**Calculated distance to the site's neighbours, gap between filled and empty levels and change in volume per atom of point defects in crystals that contain sulfur**

For 8 point defects in crystals that contain sulfur, distance to the site's neighbours, gap between filled and empty levels and change in volume per atom were calculated with VASP at the HSE06+D3 level, and the results are collected below.

| crystal | crystal structure | defect | mean distance to neighbours (Å) | gap between filled and empty levels (eV) | change in volume (%) |
|---|---|---|---|---|---|
| Sb2AsS2 | C2/m | Mn-doped, cell of 30 atoms | 2.55 | 0.35 | −1.69 |
| Bi2Te2S | R-3m | Si-doped, cell of 35 atoms | 2.97 | 0.45 | −1.10 |
| SnS2 | P6_3mc | 12.5% Se | 2.52 | 1.75 | −0.90 |
| Sb2S3 | Pnma | Se-doped, cell of 40 atoms | 2.65 | 1.81 | 0.77 |
| P2S7 | P-1 | Cl-doped, cell of 36 atoms | 2.62 | 1.96 | 3.21 |
| SiS2 | CdI2 type | 3.12% Se | 2.41 | 2.14 | 0.67 |
| HgS | P3_221 | 8.33% Cd | 2.49 | 2.27 | −2.69 |
| GaS | R-3m | 7.14% Al | 2.34 | 2.57 | −0.14 |

At 2.97 Å, the distance to the site's neighbours of Si-doped Bi2Te2S is the largest in the set, while GaS with 7.14% Al comes lowest with 2.34 Å. In general, the distance to the site's neighbours is smaller where the gap between filled and empty levels is larger, with some exceptions. The trend does not hold for Se-doped Sb2S3 and Mn-doped Sb2AsS2. Although Se-doped Sb2S3 has the larger gap between filled and empty levels (1.81 eV against 0.35 eV), its distance to the site's neighbours is larger: 2.65 Å against 2.55 Å.